## A comparison of band gap and refractive index for crystals that contain silicon

The 7 crystals that contain silicon in the table below are compared by their band gap and refractive index, which were computed with the unnamed code at the r2SCAN level.

```
crystal	band gap (eV)	long-wavelength refractive index
MgSiO3 (Cmcm)	6.022	1.78
ZrHfSi2O8 (Cm)	4.692	1.89
Si2GeN4 (P1)	4.334	2.06
Hf3SiO8 (Immm)	3.333	2.07
Li2MgSiSe3S (Cm)	2.957	2.10
ZnSiN2 (P2_1/c)	3.633	2.15
SiCN2 (Pmn2_1)	1.956	2.27
```

The two ends of the range of band gap are MgSiO3, with the largest band gap of 6.022 eV, and SiCN2, with the smallest band gap of 1.956 eV. In most cases, the crystals with a larger band gap are the ones whose refractive index is lower, so the two properties tend to change in opposite directions. ZnSiN2 does not follow this trend, however: its band gap is larger than that of Hf3SiO8 (3.633 eV against 3.333 eV), yet its refractive index, 2.15, is higher than the 2.07 of Hf3SiO8. Among the 3 crystals that contain oxygen, the band gap averages 4.682 eV, whereas the other crystals average 3.220 eV.